### Point defects in crystals that contain titanium compared by substitution energy, change in volume per atom, distance to the site's neighbours and density of states near the Fermi level

Listed here are 9 point defects in crystals that contain titanium together with their substitution energy, change in volume per atom, distance to the site's neighbours and density of states near the Fermi level, each obtained from a PBEsol calculation in VASP.

| crystal | crystal structure | defect | substitution energy (eV) | change in volume (%) | mean distance to neighbours (Å) | DOS within 0.4 eV of the Fermi level (states/eV per atom) |
|---|---|---|---|---|---|---|
| Hf2Ti6CN7 | I4/mmm | Sn-doped, cell of 32 atoms | 6.481 | 2.095 | 2.192 | 0.399 |
| TiCrB4 | P6/mmm | Mg-doped, cell of 24 atoms | 3.185 | 1.105 | 2.366 | 0.470 |
| HfTi2N3 | I4/mmm | B-doped, cell of 30 atoms | 3.355 | 1.257 | 2.203 | 0.383 |
| ZrHfTiN3 | P3m1 | V-doped, cell of 24 atoms | 1.840 | -2.106 | 2.196 | 0.370 |
| TiCrN2 | P4/mmm | Ni-doped, cell of 32 atoms | 1.831 | 0.184 | 2.120 | 0.511 |
| Ti8CN3 | P-4m2 | S-doped, cell of 24 atoms | 2.388 | 4.439 | 2.238 | 0.540 |
| TiSi | Cmmm | Bi-doped, cell of 32 atoms | 2.161 | 3.937 | 2.892 | 0.641 |
| TiAl | P4/mmm | Si-doped, cell of 32 atoms | -0.576 | -0.829 | 2.770 | 0.841 |
| TiRuGe | P4/nmm | Si-doped, cell of 24 atoms | -0.291 | -0.480 | 2.639 | 0.569 |

The density of states near the Fermi level ranges from 0.370 states/eV per atom for V-doped ZrHfTiN3 to 0.841 states/eV per atom for Si-doped TiAl. Sorting the table by distance to the site's neighbours shows the density of states near the Fermi level changing in the same direction in most cases, if not in all. Compare B-doped HfTi2N3 with Ni-doped TiCrN2. The former has the larger distance to the site's neighbours, 2.203 Å against 2.120 Å, but its density of states near the Fermi level is lower, 0.383 states/eV per atom against 0.511 states/eV per atom. Averaged over the 3 crystals that contain hafnium, the density of states near the Fermi level is 0.384 states/eV per atom, against 0.595 states/eV per atom for the rest.

The energies listed are for neutral defects, with atoms exchanged against the pure elements.